9 point defects in crystals that contain iridium listed. Their defect formation energy and density of states near the Fermi level were calculated with PBE, run in VASP 6.6.1.

```
crystal	crystal structure	defect	defect formation energy (eV)	DOS within 0.4 eV of the Fermi level (states/eV per atom)
Co2Ir	Immm	Ir vacancy, +4.5% biaxial strain in the (010) plane, cell of 23 atoms	2.20	1.57
Ti3Ir	Pm-3n	Ir-on-Ti antisite, cell of 32 atoms	-2.22	1.22
HfIr3	Cu3Au type	Hf vacancy, cell of 31 atoms	6.20	0.87
IrTe2	Pa-3	Te-on-Ir antisite, cell of 24 atoms	2.27	0.59
SrIrO3	Cmcm	O vacancy (4-fold site), cell of 29 atoms	3.50	0.51
Al6Co2Ni3Ir	I4/mmm	Al-on-Ni antisite (14-fold site), cell of 24 atoms	1.38	0.50
NiPd2IrGe2	P2_1/m	Ir-on-Pd antisite (7-fold site), cell of 24 atoms	1.13	0.48
Ni3IrSi4	Pm	Si-on-Ir antisite, cell of 32 atoms	2.99	0.35
Al6CoIr5	Cmmm	Ir vacancy (site 2 of 3), cell of 35 atoms	1.55	0.29
```

Defect formation energy shows no clear dependence on density of states near the Fermi level in these rows. Defect formation energy runs from -2.22 eV for the Ir-on-Ti antisite in Ti3Ir up to 6.20 eV for the Hf vacancy in HfIr3.